## Results for films that contain sulfur: mean nearest-neighbour distance and band gap

Here are the mean nearest-neighbour distance and band gap of 7 films that contain sulfur. None of these values is taken from experiment: each comes from my own LDA calculation in CP2K 2026.2.

| crystal | crystal structure | film | mean nearest-neighbour distance (Å) | band gap (eV) |
|---|---|---|---|---|
| Cd2SeS(11-20) | P3m1 | 4.2 Å | 2.47 | 2.3 |
| AlTlSeS(11-20) | R3m | 5.5 Å | 2.46 | 1.9 |
| TiSnS4(110) | – | 8 Å, S at the surface | 2.36 | 0.6 |
| NaBiS2(11-20) | R-3m | 6.1 Å | 2.74 | 0.3 |
| CrCS(100) | Pmn2_1 | 5.8 Å | 1.78 | 0.0 |
| TlNi2S2(101) | I4/mmm | 7.1 Å | 2.28 | 0.0 |
| Ag3SO3(010) | – | 9 Å, S at the surface | 2.07 | 0.0 |

Among these crystals, the mean nearest-neighbour distance of NaBiS2(11-20) is largest, at 2.74 Å, while that of CrCS(100) is smallest, at 1.78 Å. Crystals with a larger band gap mostly have a larger mean nearest-neighbour distance as well. The tendency does not hold for AlTlSeS(11-20) and NaBiS2(11-20): although the band gap of AlTlSeS(11-20) (1.9 eV) is larger than that of NaBiS2(11-20) (0.3 eV), the mean nearest-neighbour distance of AlTlSeS(11-20) (2.46 Å) is smaller than that of NaBiS2(11-20) (2.74 Å).